**Crystals of three elements: minimum direct gap, volume per atom and density**

The following table contains calculated values of the minimum direct gap, volume per atom and density for 8 crystals of three elements. The calculations were carried out in VASP 6.6.1 with r2SCAN.

| crystal | structure | minimum direct gap (eV) | volume per atom (Å³) | density (g/cm³) |
|---|---|---|---|---|
| Al3Ga2As5 | I-4m2 | 1.61 | 22.846 | 4.3 |
| KTcO4 | I4_1/a | 3.74 | 16.722 | 3.3 |
| MgZn3O4 | I-42m | 1.84 | 11.840 | 5.0 |
| RbPt2S3 | R-3m | 1.45 | 24.466 | 6.5 |
| MgGe3O7 | C2 | 3.75 | 11.101 | 4.8 |
| K3LaI6 | Fm-3m | 3.76 | 53.853 | 3.1 |
| Cd2TeSe | I-42d | 1.02 | 31.942 | 5.6 |
| BiSbO3 | R-3 | 2.94 | 15.965 | 7.9 |

K3LaI6 is found to have the largest volume per atom in the table (53.853 Å³), while MgGe3O7 has the smallest (11.101 Å³). No clear relation between the minimum direct gap and the volume per atom is seen in this table. Taken together, the 4 crystals that contain oxygen give a mean volume per atom of 13.907 Å³, the remaining ones a mean of 33.277 Å³.